### Values of band gap and ionisation energy for films that contain aluminium

Listed here are 15 films that contain aluminium together with their band gap and ionisation energy. All values were obtained from HSE06@PBE calculations carried out in GPAW 26.7.0. The crystal structures were relaxed beforehand with r2SCAN.

```
crystal           crystal structure    film  band gap (eV)  ionisation energy (eV)
Al2AsP(110)                  Pmn2_1  10.2 Å          2.442                     5.9
AlGaAsP(010)                     Cm  11.8 Å          1.756                     5.7
InAlN2(11-20)                  P3m1   5.0 Å          1.653                     5.9
Al2In3As3P2(010)                 Cm   6.2 Å          1.237                     5.7
Al2O3(11-20)                    R3m   4.5 Å          4.672                     7.7
Ga3AlAs4(11-20)                P3m1   8.0 Å          2.091                     5.6
AlInSbP(11-20)                  R3m  10.8 Å          1.395                     5.3
AlIn2P3(010)                     Cc   3.5 Å          2.918                     6.0
AlInO3(10-10)              P6_3/mmc  11.4 Å          2.963                     6.8
GaAlAs2(11-20)                  R3m   6.0 Å          0.941                     5.6
Al5GaSb6(010)                    Cm  19.8 Å          1.234                     5.0
MgAl2C2(10-11)                P-3m1   7.9 Å          2.211                     4.1
InAlSb2(11-20)                  R3m  11.2 Å          1.113                     5.0
AlGaS3(010)                      Cc  12.8 Å          3.214                     7.2
AlGa2As2P(010)                   Cm   7.9 Å          1.832                     5.6
```

Of the crystals listed, Al2O3(11-20) has the largest band gap, at 4.672 eV, and GaAlAs2(11-20) has the smallest, at 0.941 eV. As a rule, though with some exceptions, the band gap is larger for crystals whose ionisation energy is higher. The tendency does not hold for Al2In3As3P2(010) and MgAl2C2(10-11): Al2In3As3P2(010) has the higher ionisation energy of the two, 5.7 eV against 4.1 eV, but its band gap, 1.237 eV, is smaller than that of MgAl2C2(10-11), 2.211 eV.